Calculated maximum atomic spin moment and gap between filled and empty levels for point defects in crystals that contain gallium

Here we look at 9 point defects in crystals that contain gallium. For each one the table gives maximum atomic spin moment and gap between filled and empty levels, calculated with rSCAN using VASP 6.6.1. These results rest on structures relaxed with r2SCAN, which is another method than the one used here.

```
crystal,crystal structure,defect,max. spin moment of an atom (μB),gap between filled and empty levels (eV)
GaAlP2,R3m,"S-doped, cell of 28 atoms",0.273,0.14
AlGaPN,Pmn2_1,25% Mn,3.667,0.00
Al2GaF9,Cmmm,"S-doped, cell of 24 atoms",0.566,1.25
GaHO2,Pmn2_1,"Mg-doped, cell of 32 atoms",0.230,0.00
Al3Ga2InN6,Cm,"Al vacancy (site 3 of 3), cell of 35 atoms",0.538,0.18
GaAlN2,P3m1,"Al vacancy (site 1 of 2), cell of 31 atoms",0.544,0.47
MgScGaO4,Imma,"Ga vacancy, cell of 27 atoms",0.431,0.00
GaCuSe2,I-42d,25% Hf,0.427,0.00
ScAl2GaO6,Imm2,"P-doped, cell of 40 atoms",0.306,1.08
```

Put the gap between filled and empty levels column next to the maximum atomic spin moment column and no pattern appears. In this set there is no clear link between them.